**Values of effective electron mass, effective hole mass and band gap for crystals that contain sulfur**

Below are 6 crystals that contain sulfur. Their effective electron mass, effective hole mass and band gap come from calculations with PBE, run in ABINIT. The atomic positions and cell shapes had already been relaxed with PBE+D3(BJ). The present calculations start from those structures. The mean atomic mass is not a calculated result. It follows directly from the formula of each crystal.

| crystal | structure | mean atomic mass (u) | electron mass (mₑ) | hole mass (mₑ) | band gap (eV) |
|---|---|---|---|---|---|
| GaInS2 | R3m | 62 | 0.159 | 0.30 | 0.924 |
| WMoS4 | P-6m2 | 68 | 0.555 | 0.68 | 0.802 |
| WMoSe2S2 | P-6m2 | 84 | 0.632 | 0.75 | 0.578 |
| Ga2SeS | R3m | 63 | 0.155 | 0.31 | 1.137 |
| HfSnS4 | P3m1 | 71 | 0.550 | 0.82 | 1.040 |
| ZrHfSeS3 | P3m1 | 74 | 0.501 | 0.29 | 0.395 |

The largest effective electron mass in this set belongs to WMoSe2S2, and the smallest effective electron mass belongs to Ga2SeS. Their values are 0.632 mₑ and 0.155 mₑ. Compare the columns for effective electron mass and mean atomic mass. Where the effective electron mass is larger, the mean atomic mass is mostly higher too. The tendency does not hold everywhere. Take WMoS4 and ZrHfSeS3. The effective electron mass of WMoS4 is 0.555 mₑ and that of ZrHfSeS3 is 0.501 mₑ, so WMoS4 has the larger effective electron mass. Even so, the mean atomic mass of WMoS4 is lower than that of ZrHfSeS3, 68 u compared with 74 u.

The band gaps here come from PBE, and such band gaps are usually smaller than measured ones.